## Debye temperature, shear modulus and Poisson's ratio for a set of crystals of space group P4_2/mmc

The table lists the Debye temperature, shear modulus and Poisson's ratio of 8 crystals of space group P4_2/mmc, calculated with PET-OMat-S in UPET.

```
crystal  elastic Debye temperature (K)  shear modulus (GPa)  Poisson's ratio
MnAlCo2                         535.04                 95.3            0.286
PtS                             232.24                 33.9            0.363
PtSe                            192.23                 26.5            0.382
PdO                             322.29                 39.9            0.383
MnNi2Sb                         260.38                 30.1            0.385
SnSe                            124.40                  7.1            0.395
PdS                             233.76                 20.6            0.399
CuO                             304.35                 24.0            0.424
```

A higher Poisson's ratio is mostly accompanied by a lower shear modulus in this table. CuO and SnSe do not follow this trend. CuO has the higher Poisson's ratio (0.424 against 0.395), but its shear modulus is higher (24.0 GPa against 7.1 GPa). Among the listed crystals, the shear modulus is highest for MnAlCo2 (95.3 GPa) and lowest for SnSe (7.1 GPa).